The table lists change in volume per atom and distance to the site's neighbours for 16 point defects in crystals that contain molybdenum. All values were calculated with PBE in CP2K 2026.2.

| crystal | crystal structure | defect | change in volume (%) | mean distance to neighbours (Å) |
|---|---|---|---|---|
| TlMo3Te3 | P6_3/m | 16.7% Se | -1.6 | 2.700 |
| W2MoSi6 | C222 | V-doped, cell of 36 atoms | -0.5 | 2.589 |
| HfMoCO | P3m1 | 11.1% Nb | -0.5 | 2.315 |
| ScTaMo4 | F-43m | Hf-doped, cell of 24 atoms | 0.0 | 3.145 |
| Cr2Mo2CN3 | P3m1 | 25% W | 0.1 | 2.148 |
| MoN | P6_3/mmc | 25% W | 0.1 | 2.128 |
| Re2MoO9 | Cmmm | 11.1% F | 1.1 | 1.922 |
| NbAlMoC | P-6m2 | 12.5% Cd | 1.3 | 3.022 |
| V3Co4MoSi4 | P-43m | 25% Ga | 1.3 | 2.429 |
| WMo7N8 | P-6m2 | 12.5% B | 1.4 | 2.229 |
| PtMo | Pmma | 25% Au | 1.6 | 2.821 |
| VMoC | Cm | 25% Nb, +1% biaxial strain in the (11-20) plane | 1.7 | 2.133 |
| WMo2Si6 | C222 | 16.7% Al | 2.0 | 2.658 |
| Mo | bcc | 6.25% Pb | 3.2 | 2.853 |
| WMoC2 | Pmm2 | 25% P | 10.2 | 2.328 |
| TiMo3N4 | P-3m1 | 25% S | 10.6 | 2.448 |

The distance to the site's neighbours ranges from 1.922 Å for Re2MoO9 with 11.1% F to 3.145 Å for Hf-doped ScTaMo4. In this table, the change in volume per atom does not follow the distance to the site's neighbours in any clear way. Averaged over the 4 crystals that contain nitrogen, the distance to the site's neighbours is 2.238 Å. Over the remaining crystals it is 2.576 Å.